The table covers 13 crystals that contain selenium. Its columns give the mean nearest-neighbour distance, Young's modulus and minimum optical phonon frequency, computed with Stillinger-Weber in LAMMPS.

| crystal | structure | mean nearest-neighbour distance (Å) | Young's modulus (GPa) | min. optical phonon at Γ (cm⁻¹) |
|---|---|---|---|---|
| Hg6Se5S | P3m1 | 2.6067 | 52 | 22.4 |
| ZnCdSe2 | R3m | 2.4940 | 77 | 73.7 |
| Cd4Te2SeS | Cm | 2.6433 | 64 | 63.3 |
| Zn3HgSeS3 | Pm | 2.3997 | 74 | 68.7 |
| Cd4TeSe2S | Pmm2 | 2.6189 | 72 | 60.4 |
| ZnCdHgSe3 | Imm2 | 2.5469 | 66 | 60.2 |
| Zn4Cd4SeS7 | P3m1 | 2.4150 | 99 | 31.6 |
| Hg5Te3Se2 | I-4m2 | 2.7083 | 42 | 30.7 |
| Cd5HgTe4Se2 | P3m1 | 2.7098 | 55 | 24.6 |
| CdHg3Te3Se | Pmm2 | 2.7179 | 45 | 41.3 |
| HgCdSe2 | Cm | 2.6241 | 64 | 53.2 |
| Zn5SeS4 | Cm | 2.3578 | 77 | 95.5 |
| Zn4HgSe2S3 | Cm | 2.4010 | 75 | 38.6 |

On the whole, a crystal with a larger mean nearest-neighbour distance has a lower Young's modulus. This is a tendency, not a law. ZnCdSe2 is an exception. Its mean nearest-neighbour distance is larger than that of Zn3HgSeS3 (2.4940 Å against 2.3997 Å). Yet its Young's modulus is higher: 77 GPa against 74 GPa. Of all the crystals here, CdHg3Te3Se has the largest mean nearest-neighbour distance: 2.7179 Å. At the other end sits Zn5SeS4, with 2.3578 Å.